Each row is one of 16 elemental crystals. The columns give volume per atom and density of states near the Fermi level. Every value was calculated with HSE06, using VASP.

```
crystal	structure	volume per atom (Å³)	DOS within 0.2 eV of the Fermi level (states/eV per atom)
Sn	diamond	35.14	0.01
Cu	fcc	11.94	0.22
Au	fcc	17.57	0.23
Cu	P6_3/mmc	11.99	0.23
Ag	bcc	17.94	0.24
Cu	bcc	12.00	0.24
Cu	hcp	12.01	0.25
Li	bcc	20.66	0.39
Li	R-3m	20.49	0.40
Li	hcp	20.51	0.41
Li	fcc	20.46	0.41
Ti	hcp	17.03	0.51
Sb	bcc	26.07	0.53
Ru	fcc	13.28	0.80
Ta	hcp	18.40	0.99
Ru	bcc	13.68	1.13
```

The largest volume per atom belongs to Sn, at 35.14 Å³. The smallest belongs to Cu (fcc), at 11.94 Å³. There is no clear pattern between the density of states near the Fermi level and the volume per atom in this data. Of the crystals listed, 4 contain copper. On average, their volume per atom is 11.98 Å³. For the others it is 20.10 Å³.